Using VASP with SCAN, the mean nearest-neighbour distance and band gap were calculated for 11 crystals that contain aluminium, and the results are collected below.

<table>
<tr><th>crystal</th><th>mean nearest-neighbour distance (Å)</th><th>band gap (eV)</th></tr>
<tr><td>LaAl2 (cubic Laves)</td><td>3.0366</td><td>0.000</td></tr>
<tr><td>AlIn (CsCl type)</td><td>3.0172</td><td>0.000</td></tr>
<tr><td>Nb3Al (Pm-3n)</td><td>2.6594</td><td>0.000</td></tr>
<tr><td>AlAs (rock salt)</td><td>2.6256</td><td>0.000</td></tr>
<tr><td>TiAlRu (Amm2)</td><td>2.5575</td><td>0.000</td></tr>
<tr><td>AlAgTeSe (I2_12_12_1)</td><td>2.5355</td><td>1.481</td></tr>
<tr><td>AlGaSbAs (P3m1)</td><td>2.5201</td><td>0.000</td></tr>
<tr><td>Al2SbAs (P3m1)</td><td>2.5189</td><td>0.671</td></tr>
<tr><td>AlGaSbN (Pmm2)</td><td>2.1362</td><td>0.000</td></tr>
<tr><td>AlInO3 (Cm)</td><td>1.8884</td><td>2.647</td></tr>
<tr><td>Li2AlRhO4 (P-3m1)</td><td>1.8190</td><td>1.889</td></tr>
</table>

As a rule, though not without exception, the crystals with a larger band gap show a smaller mean nearest-neighbour distance. The tendency does not hold for AlAgTeSe compared with AlGaSbN. Although the band gap of AlAgTeSe is larger, 1.481 eV as opposed to 0.000 eV, its mean nearest-neighbour distance of 2.5355 Å is larger than the 2.1362 Å of AlGaSbN.